**Crystals that contain magnesium, minimum direct gaps**

For 11 crystals that contain magnesium I calculated the minimum direct gaps with LDA, using GPAW. The results are in the table below. I used structures that had already been relaxed with r2SCAN. The mean atomic mass column comes from the chemical formula alone.

\begin{tabular}{lrr}
\hline
crystal & minimum direct gap (eV) & mean atomic mass (u) \\
\hline
Mg2C3 (Pnnm) & 2.66 & 16.93 \\
NaLiMg2F6 (Amm2) & 6.90 & 19.25 \\
MgZnO2 (R-3m) & 2.97 & 30.42 \\
Mg2GeSnO6 (R3) & 3.38 & 33.59 \\
MgZrN2 (R-3m) & 2.00 & 35.89 \\
MgCd2O3 (P3m1) & 0.21 & 49.52 \\
Y4MgZnS8 (F-43m) & 0.97 & 50.13 \\
Mg5PbSe3S3 (Cm) & 2.40 & 55.15 \\
MgPb2TeO6 (Fm-3m) & 2.51 & 66.23 \\
Mg2Cd2TeSeS2 (Amm2) & 0.93 & 68.02 \\
Ca2Mg4Bi3Sb (P3m1) & 0.74 & 92.61 \\
\hline
\end{tabular}

Minimum direct gap ranges from 0.21 eV for MgCd2O3 up to 6.90 eV for NaLiMg2F6. As a rule, the larger the minimum direct gap, the lower the mean atomic mass, although the trend is not strict. MgPb2TeO6 does not fit the trend. Compared with MgCd2O3, its minimum direct gap is larger (2.51 eV against 0.21 eV), while its mean atomic mass is higher (66.23 u against 49.52 u).